Calculations with r2SCAN in VASP give the formation energy and mean nearest-neighbour distance shown here. The set holds 13 crystals that contain nitrogen. The calculations do not give the mean atomic mass. It follows directly from the formula.

```
crystal     structure  mean atomic mass (u)  formation energy (eV/atom)  mean nearest-neighbour distance (Å)
GaAl3N4          Pmm2                    26                      -1.267                                1.895
ZrTi3Nb2N6     P4/mmm                    42                      -1.681                                2.120
Nb2VN3           C2/m                    46                      -1.154                                2.123
GaSbN2           R-3m                    55                       0.531                                2.254
Cd4IN6Cl           C2                    58                       0.386                                1.970
CsSN             Amm2                    60                      -0.018                                2.084
Zr5HfCN5           Cm                    60                      -1.873                                2.279
HfVN2             P-6                    64                      -1.417                                2.040
TaVN2           P-3m1                    65                      -1.130                                2.143
Nb6CN2          P-3m1                    66                      -0.851                                2.178
GaInAsN            Pm                    68                      -0.112                                2.186
Cd3BiAs2N       P-6m2                   101                       0.245                                2.468
In2BiN         P4/nmm                   113                       0.231                                2.479
```

Mean nearest-neighbour distance spans from 1.895 Å for GaAl3N4 to 2.479 Å for In2BiN. So In2BiN has the largest mean nearest-neighbour distance and GaAl3N4 the smallest mean nearest-neighbour distance. Crystals with a larger mean nearest-neighbour distance mostly have a higher mean atomic mass as well. The trend is not strict. One exception is GaSbN2 compared with HfVN2. The mean nearest-neighbour distance of GaSbN2 is larger (2.254 Å against 2.040 Å). Its mean atomic mass, 55 u, is still lower than the 64 u of HfVN2.